## Maximum gap near the Fermi level and outward shift of the neighbours computed for point defects in crystals that contain aluminium

The maximum gap near the Fermi level and outward shift of the neighbours of 7 point defects in crystals that contain aluminium are given in the table. All of them were obtained from calculations with r2SCAN in the unnamed code.

```
crystal,crystal structure,defect,max. gap near the Fermi level (eV),mean outward shift of neighbours (Å)
Al4SbAs2P,P-42m,"As vacancy, cell of 63 atoms",0.65,-0.248
Sc4AlInN6,C2/m,"N vacancy (site 1 of 2), cell of 47 atoms",1.00,0.069
YSc3AlN5,R3m,"N vacancy (site 3 of 5), cell of 29 atoms",0.79,0.116
Al2GaInN4,I-4,"In-on-Ga antisite, cell of 40 atoms",2.48,0.158
Ga3AlN4,C2/m,"Al vacancy, cell of 31 atoms",2.36,0.172
ZnAlInSe4,I-4,"In-on-Al antisite, cell of 35 atoms",1.97,0.186
AlGa2InO6,Cm,"In-on-Ga antisite (site 2 of 2), cell of 30 atoms",2.58,0.210
```

- The maximum gap near the Fermi level and the outward shift of the neighbours mostly move together in this table, with a larger maximum gap near the Fermi level usually meaning a larger outward shift of the neighbours.
- Compare the In-on-Ga antisite in Al2GaInN4 with the In-on-Al antisite in ZnAlInSe4: the maximum gap near the Fermi level is 2.48 eV for the In-on-Ga antisite in Al2GaInN4 and 1.97 eV for the In-on-Al antisite in ZnAlInSe4, so the In-on-Ga antisite in Al2GaInN4 has the larger maximum gap near the Fermi level. Even so, its outward shift of the neighbours of 0.158 Å is smaller than the 0.186 Å of the In-on-Al antisite in ZnAlInSe4.
- The 3 crystals that contain gallium have a mean outward shift of the neighbours of 0.180 Å, the others one of 0.031 Å.